## The minimum optical phonon frequency, transverse speed of sound and bulk modulus of crystals that contain sodium

For 10 crystals that contain sodium we have calculated the minimum optical phonon frequency, transverse speed of sound and bulk modulus with PET-OMat-S+D3(BJ), using UPET, and the results are collected in the following table. The mean atomic mass in the table is not a result of the calculations. It follows directly from the formula.

| crystal | min. optical phonon at Γ (cm⁻¹) | transverse speed of sound (km/s) | mean atomic mass (u) | bulk modulus (GPa) |
|---|---|---|---|---|
| NaLaMgMoO6 (F-43m) | −194.80 | 2.884 | 37.81 | 145.02 |
| CsNaPb2Br6 (P4/mmm) | 14.55 | 1.441 | 104.97 | 19.16 |
| CsNaPb2Cl6 (P4/mmm) | 16.90 | 1.696 | 78.30 | 20.23 |
| Na3LiGe4 (Pnma) | 30.11 | 1.763 | 45.80 | 24.65 |
| NaLi5Bi2 (P3m1) | 37.41 | 2.107 | 59.46 | 26.58 |
| NaBeBi (P6_3/mmc) | 39.51 | 2.255 | 80.33 | 35.28 |
| Na2MgSe2 (Ibam) | 42.33 | 1.872 | 45.65 | 28.13 |
| Na2CdSe2 (Ibam) | 49.85 | 1.654 | 63.27 | 26.92 |
| Na3SbS3 (R3c) | 68.49 | 2.372 | 40.99 | 28.76 |
| Na2GaCoO4 (C2/m) | 181.74 | 4.098 | 29.83 | 130.24 |

The bulk modulus spans a range from 19.16 GPa for CsNaPb2Br6 up to 145.02 GPa for NaLaMgMoO6. On the whole, the bulk modulus is higher where the transverse speed of sound is higher. This is a tendency, not a strict law. Compare Na3LiGe4 with Na2CdSe2. The transverse speed of sound is 1.763 km/s for Na3LiGe4 and 1.654 km/s for Na2CdSe2, so that of Na3LiGe4 is higher. Even so, the bulk modulus of Na3LiGe4, 24.65 GPa, is lower than that of Na2CdSe2, 26.92 GPa.

A minus sign in front of a phonon frequency in this table marks it as imaginary, and an imaginary frequency shows that this form of the structure is not stable.